Density of states near the Fermi level, volume per atom and density of crystals that contain calcium

For 8 crystals that contain calcium I calculated density of states near the Fermi level, volume per atom and density with PBE. The runs were done in VASP 6.6.1, and the results are in the table. Mean atomic mass comes from the formula alone, not from the calculations.

| crystal | structure | DOS within 0.2 eV of the Fermi level (states/eV per atom) | volume per atom (Å³) | mean atomic mass (u) | density (g/cm³) |
|---|---|---|---|---|---|
| BaCaV2O6 | P4/mmm | 0.335 | 11.7 | 37.5 | 5.3 |
| CaZrSi2Sb2 | Imm2 | 0.585 | 24.2 | 71.8 | 4.9 |
| CaZrPd4P4 | C2/m | 0.345 | 16.3 | 68.1 | 6.9 |
| BaCaAl8 | Cmmm | 0.261 | 22.5 | 39.3 | 2.9 |
| CaAl2In2 | Imm2 | 0.302 | 24.9 | 64.7 | 4.3 |
| CaCdGeSe3 | P-6 | 0.448 | 27.2 | 77.0 | 4.7 |
| CaGe2 | P6_3mc | 0.113 | 24.2 | 61.8 | 4.2 |
| SrCaV2O6 | P4/mmm | 0.325 | 11.3 | 32.6 | 4.8 |

As a rule, density of states near the Fermi level and density go up together here: a higher density of states near the Fermi level mostly comes with a higher density. CaZrSi2Sb2 and CaZrPd4P4 do not fit the tendency. The density of states near the Fermi level of CaZrSi2Sb2 is higher (0.585 states/eV per atom against 0.345 states/eV per atom), while its density is lower (4.9 g/cm³ against 6.9 g/cm³).

CaCdGeSe3 and BaCaV2O6 are another exception: CaCdGeSe3 has the higher density of states near the Fermi level (0.448 states/eV per atom against 0.335 states/eV per atom), yet its density is lower (4.7 g/cm³ against 5.3 g/cm³). Density ranges from 2.9 g/cm³ for BaCaAl8 to 6.9 g/cm³ for CaZrPd4P4.